**Properties of antimony vacancies in crystals that contain antimony: maximum atomic spin moment, defect formation energy and maximum shift of a host atom**

Calculated values of maximum atomic spin moment, defect formation energy and maximum shift of a host atom are given below for 8 antimony vacancies in crystals that contain antimony. All calculations were performed with r2SCAN in VASP.

| crystal | crystal structure | defect | max. spin moment of an atom (μB) | defect formation energy (eV) | max. shift of a host atom (Å) |
|---|---|---|---|---|---|
| La2MnSb4 | P-4m2 | Sb vacancy (site 2 of 3), cell of 27 atoms | 4.04 | 1.32 | 0.06 |
| MnNiSb | half-Heusler | Sb vacancy, cell of 23 atoms | 4.02 | 4.09 | 0.06 |
| Al2GaSb2As | Imm2 | Sb vacancy, cell of 29 atoms | 0.20 | 3.52 | 0.67 |
| SbTeCl | – | Sb vacancy, sheet, cell of 35 atoms | 0.20 | 1.76 | 0.93 |
| BiSbS3 | – | Sb vacancy, sheet, cell of 19 atoms | 0.16 | 3.12 | 0.56 |
| Al3SbP2 | Cc | Sb vacancy, cell of 35 atoms | 0.12 | 3.69 | 0.76 |
| Y3Au3Sb4 | I-43d | Sb vacancy, cell of 39 atoms | 0.05 | 2.65 | 0.09 |
| Na3Sb | P6_3/mmc | Sb vacancy, cell of 23 atoms | 0.02 | 1.13 | 0.47 |

The highest defect formation energy in the table is found for the Sb vacancy in MnNiSb (4.09 eV), the lowest for the Sb vacancy in Na3Sb (1.13 eV). In these data, the defect formation energy gives no clear indication of the maximum atomic spin moment. Neutral defects are assumed throughout, with energies for atoms exchanged with the pure elements.